The table below lists the density of states near the Fermi level, maximum shift of a host atom and defect formation energy of 18 nitrogen interstitials, as they were calculated with PBEsol in the unnamed code.

| crystal | crystal structure | defect | DOS within 0.4 eV of the Fermi level (states/eV per atom) | max. shift of a host atom (Å) | defect formation energy (eV) |
|---|---|---|---|---|---|
| ThGa | Pnma | N interstitial, cell of 33 atoms | 0.8 | 0.167 | −2.29 |
| Y3Au4 | R-3 | N interstitial, cell of 29 atoms | 0.6 | 0.295 | −0.48 |
| IrO2 | I4_1/amd | N interstitial, cell of 31 atoms | 0.5 | 1.031 | 1.79 |
| HfB2 | P6/mmm | N interstitial, cell of 55 atoms | 0.1 | 0.460 | 3.76 |
| Sc2MnPt9 | P4/mmm | N interstitial, cell of 25 atoms | 0.6 | 0.131 | 2.23 |
| V6WN7 | R-3 | N interstitial, cell of 29 atoms | 0.5 | 0.582 | 4.06 |
| Al7Ni | I4/mmm | N interstitial, cell of 33 atoms | 0.4 | 0.089 | −0.36 |
| Ta2NbN3 | P-62c | N interstitial, cell of 37 atoms | 0.1 | 0.088 | 0.79 |
| W2B | I4/mcm | N interstitial, cell of 25 atoms | 0.5 | 0.298 | 2.14 |
| AlNi | CsCl type | N interstitial, cell of 33 atoms | 0.4 | 0.397 | 1.55 |
| Ta2NbC3 | P-3m1 | N interstitial, cell of 25 atoms | 0.3 | 0.198 | 3.91 |
| AuSn4 | C2/c | N interstitial, cell of 31 atoms | 0.4 | 0.672 | 1.16 |
| HfH2 | I4/mmm | N interstitial, cell of 25 atoms | 0.3 | 0.150 | −0.02 |
| Fe7Pt | Im-3m | N interstitial, cell of 33 atoms | 0.8 | 0.315 | −0.23 |
| Hf3N2 | R-3m | N interstitial, cell of 36 atoms | 0.3 | 0.082 | −3.44 |
| PdGe | Pnma | N interstitial, cell of 33 atoms | 0.3 | 0.503 | 2.53 |
| Nb4C3 | R-3m | N interstitial, cell of 29 atoms | 0.3 | 0.032 | −2.75 |
| Ti7TaC4 | R3m | N interstitial, cell of 25 atoms | 0.5 | 0.074 | −4.26 |

The values of the defect formation energy spanned the range between the N interstitial in Ti7TaC4, with −4.26 eV, and the N interstitial in V6WN7, with 4.06 eV. Crystals with a larger maximum shift of a host atom tended to have a higher defect formation energy as well. This did not hold for the N interstitial in AuSn4 and the N interstitial in Ta2NbC3. The maximum shift of a host atom of the N interstitial in AuSn4 was larger (0.672 Å against 0.198 Å), while its defect formation energy was lower (1.16 eV against 3.91 eV).

All defects were treated as neutral. Their energies were given for atoms exchanged with the pure elements.